For 6 mercury-doped crystals that contain fluorine, the gap between filled and empty levels, maximum atomic spin moment and distance to the site's neighbours were computed with PBEsol, using VASP. The results are given in the table.

```
crystal   crystal structure                      defect  gap between filled and empty levels (eV)  max. spin moment of an atom (μB)  mean distance to neighbours (Å)
KMgF3      cubic perovskite  Hg-doped, cell of 35 atoms                                      0.25                              0.49                           2.8440
Rb2KAlF6              Fm-3m  Hg-doped, cell of 40 atoms                                      0.34                              0.47                           2.5140
NaF               rock salt  Hg-doped, cell of 32 atoms                                      0.12                              0.39                           2.5048
K2AlF5               P4/mmm  Hg-doped, cell of 32 atoms                                      0.55                              0.29                           2.1574
Tl2SiF6               Fm-3m  Hg-doped, cell of 36 atoms                                      0.38                              0.52                           2.9458
NaIO2F2                Cmcm  Hg-doped, cell of 24 atoms                                      0.05                              0.41                           2.5439
```

The maximum atomic spin moment is largest for Hg-doped Tl2SiF6 (0.52 μB) and smallest for Hg-doped K2AlF5 (0.29 μB). The maximum atomic spin moment and the distance to the site's neighbours tend to go together in this table: a larger maximum atomic spin moment usually comes with a larger distance to the site's neighbours. Compare Hg-doped Rb2KAlF6 with Hg-doped NaIO2F2. Although Hg-doped Rb2KAlF6 has the larger maximum atomic spin moment (0.47 μB versus 0.41 μB), its distance to the site's neighbours of 2.5140 Å is smaller than the 2.5439 Å of Hg-doped NaIO2F2.